**Crystals of two elements, calculated minimum direct gap and electronic permittivity**

Each row gives minimum direct gap and electronic permittivity for one of 6 crystals of two elements. The numbers were calculated with PBE+D3, using Quantum ESPRESSO 7.5. Before these calculations, all structures had been relaxed with PBE.

```
crystal,structure,minimum direct gap (eV),electronic relative permittivity
BN,wurtzite,8.235,4.6
AlN,wurtzite,4.036,4.6
BAs,zinc blende,3.268,9.9
Si3N4,I-43d,4.220,4.7
GaN,wurtzite,1.748,6.0
Si3N4,P6_3/m,4.455,4.3
```

The electronic permittivity ranges from 4.3 for Si3N4 (P6_3/m) to 9.9 for BAs. In this table, the electronic permittivity tends to drop as the minimum direct gap rises. Compare BN (minimum direct gap 8.235 eV, electronic permittivity 4.6) with Si3N4 (P6_3/m) (minimum direct gap 4.455 eV, electronic permittivity 4.3). Here the crystal with the larger minimum direct gap has the higher electronic permittivity.